Results for point defects in crystals that contain niobium: maximum gap near the Fermi level and maximum atomic spin moment

Below are the maximum gap near the Fermi level and maximum atomic spin moment of 7 point defects in crystals that contain niobium. They were calculated with the unnamed code, using r2SCAN+D3(BJ). All structures used here had been relaxed beforehand with r2SCAN.

| crystal | crystal structure | defect | max. gap near the Fermi level (eV) | max. spin moment of an atom (μB) |
|---|---|---|---|---|
| Ba2LaNbO6 | C2/m | 16.7% Sn | 3.7 | 0.08 |
| Cs3NbO8 | I-42m | Cs vacancy (12-fold site), cell of 47 atoms | 3.2 | 0.09 |
| LaNbO4 | I4_1/a | 12.5% Hf | 4.5 | 0.12 |
| Ba3MgTaNbO9 | P3m1 | Ba vacancy (site 3 of 3), cell of 29 atoms | 3.0 | 0.39 |
| TaNbAl2O8 | Pnc2 | Al-on-Nb antisite, cell of 48 atoms | 2.8 | 0.58 |
| LiNbO3 | R3c | N-doped, cell of 40 atoms | 1.6 | 0.63 |
| Nb2Cu3O8 | P-1 | Mo-doped, cell of 26 atoms | 0.4 | 0.66 |

Maximum gap near the Fermi level and maximum atomic spin moment tended to move in opposite directions: where the maximum gap near the Fermi level was larger, the maximum atomic spin moment was mostly smaller. Against this tendency, the maximum atomic spin moment of LaNbO4 with 12.5% Hf (0.12 μB) was larger than that of Ba2LaNbO6 with 16.7% Sn (0.08 μB), even though its maximum gap near the Fermi level was larger (4.5 eV against 3.7 eV). Mo-doped Nb2Cu3O8 had the largest maximum atomic spin moment in the table (0.66 μB), and Ba2LaNbO6 with 16.7% Sn had the smallest maximum atomic spin moment (0.08 μB).